Densities of states near the Fermi level, crystals of space group P-6m2 that contain sodium

The densities of states near the Fermi level of 14 crystals of space group P-6m2 that contain sodium were calculated with PBE, using GPAW, and are given in the table. Mean atomic mass is taken from the formula alone. These results do not tell whether every crystal here can be made, and some exist only on paper.

| crystal | mean atomic mass (u) | DOS within 0.2 eV of the Fermi level (states/eV per atom) |
|---|---|---|
| Na2SnPbO4 | 54.5 | 0.09 |
| BaNa2SnO4 | 45.8 | 0.10 |
| Na2NbZnO4 | 33.5 | 0.13 |
| Na2TaZnO4 | 44.5 | 0.13 |
| Na2VZnO4 | 28.3 | 0.16 |
| Na6CS | 22.8 | 0.24 |
| NaIn2TlC2 | 80.2 | 0.28 |
| NaAuHg | 140.2 | 0.30 |
| Na6SiO | 22.8 | 0.33 |
| Na6CO | 20.7 | 0.33 |
| Na6GeO | 28.3 | 0.34 |
| Na2MnZnO4 | 28.8 | 0.53 |
| BaNa9 | 34.4 | 0.62 |
| Ba6NaSc | 111.5 | 1.97 |

Between density of states near the Fermi level and mean atomic mass the table shows no evident link. Density of states near the Fermi level spans from 0.09 states/eV per atom for Na2SnPbO4 to 1.97 states/eV per atom for Ba6NaSc.